# Computed density and mean nearest-neighbour distance across crystals of space group Immm

Calculated values of density and mean nearest-neighbour distance are given for 14 crystals of space group Immm. The calculations used MACE-MPA-0 in MACE 0.3.16. Mean atomic masses are taken from the formulae, not from the calculations.

```
crystal    mean atomic mass (u)  density (g/cm³)  mean nearest-neighbour distance (Å)
MgZn2O3                    33.8              5.6                                2.143
K2ZnO2                     35.1              3.2                                2.281
Zr3TiO8                    37.5              4.9                                2.042
CoNi2Si6                   38.3              4.8                                2.326
Al2Cu                      39.2              4.5                                2.663
YSc2In2N5                  47.8              6.2                                2.293
Zr2HfO6                    50.8              7.5                                2.208
TaNb2Al9                   50.8              5.5                                2.669
Nb2MoN3                    54.0              8.2                                2.173
Ge3SeS2                    60.2              4.7                                2.732
Zn3Ga                      66.5              6.8                                2.626
ZrNbGe2                    82.3              7.6                                2.696
FeW2B2                     89.0             14.1                                2.107
PdPb2O3                    94.8              9.7                                2.250
```

- As a tendency, a higher mean atomic mass goes with a higher density.
- Al2Cu and MgZn2O3 run against this: Al2Cu has the higher mean atomic mass (39.2 u against 33.8 u), yet its density is lower, 4.5 g/cm³ against 5.6 g/cm³.
- Density equals mean atomic mass over volume per atom. Al2Cu has the heavier atoms, but at 14.577 Å³ per atom, against 10.001 Å³ for MgZn2O3, they are spread out enough to make it the less dense.
- The density of FeW2B2 is the highest in the table, at 14.1 g/cm³, and that of K2ZnO2 the lowest, at 3.2 g/cm³.